**Mean nearest-neighbour distance and lattice parameter c for a set of crystals of space group P31m that contain arsenic**

For 14 crystals of space group P31m that contain arsenic, the mean nearest-neighbour distance and lattice parameter c were calculated with PBEsol using GPAW 26.7.0, and the results are collected in the table below.

\begin{tabular}{lrr}
\hline
crystal & mean nearest-neighbour distance (Å) & c (Å) \\
\hline
Ca6As3Br2Cl & 2.8514 & 7.4346 \\
Sr3Zn6Sb3As2P & 2.6627 & 7.3956 \\
Al6Sb3As2P & 2.4810 & 6.8403 \\
Al3Tl3SbAs2P3 & 2.4678 & 6.8369 \\
AlGa3In2As6 & 2.4815 & 6.7603 \\
Ga5InAs6 & 2.4743 & 6.6809 \\
Al2Ga3InAs6 & 2.4707 & 6.6779 \\
Ga5SbAs6 & 2.4821 & 6.6158 \\
Al5GaAs6 & 2.4585 & 6.5954 \\
Al6SbAs3P2 & 2.4290 & 6.5923 \\
Al3Ga2BAs6 & 2.2958 & 6.4376 \\
Ga5BAs6 & 2.2975 & 6.4289 \\
Al3GaB2As6 & 2.2355 & 6.3296 \\
Al6As2PN3 & 2.0452 & 5.8836 \\
\hline
\end{tabular}

Among these crystals, the lattice parameter c is largest for Ca6As3Br2Cl (7.4346 Å) and smallest for Al6As2PN3 (5.8836 Å). On the whole, the mean nearest-neighbour distance is larger where the lattice parameter c is larger. Compared with Ga5SbAs6, Al3Tl3SbAs2P3 has the larger lattice parameter c (6.8369 Å against 6.6158 Å) and nevertheless the smaller mean nearest-neighbour distance (2.4678 Å against 2.4821 Å), contrary to the tendency. Averaged over the 9 crystals that contain aluminium, the lattice parameter c is 6.5504 Å. For the others, the mean is 6.9112 Å. Some of the crystals considered here exist only on paper, and calculations of this kind cannot reveal which of them can be made.